Take 7 crystals of space group P-43m. Their minimum direct gap, effective electron mass and effective hole mass, as listed below, were obtained from LDA calculations in Quantum ESPRESSO. The geometries were fixed in advance. They had been relaxed with PBEsol.

```
crystal   minimum direct gap (eV)  electron mass (mₑ)  hole mass (mₑ)
Mg3CdS4                     2.489                0.22           0.560
ZrSn3C4                     2.062                0.39           0.709
ZnCd3Te4                    0.604                0.05           0.128
Sc3AlN4                     2.447                0.50           1.916
ZnCd3Se4                    0.445                0.04           0.122
Ga3AlN4                     2.401                0.22           0.480
ZnCd3S4                     1.041                0.11           0.277
```

Put the effective hole mass next to the minimum direct gap. Where the effective hole mass is larger, the minimum direct gap is mostly larger as well. Compare ZrSn3C4 with Mg3CdS4. The effective hole mass is 0.709 mₑ for ZrSn3C4 and 0.560 mₑ for Mg3CdS4. The minimum direct gap is 2.062 eV for ZrSn3C4 and 2.489 eV for Mg3CdS4. So here the trend breaks, since the minimum direct gap of ZrSn3C4 is smaller.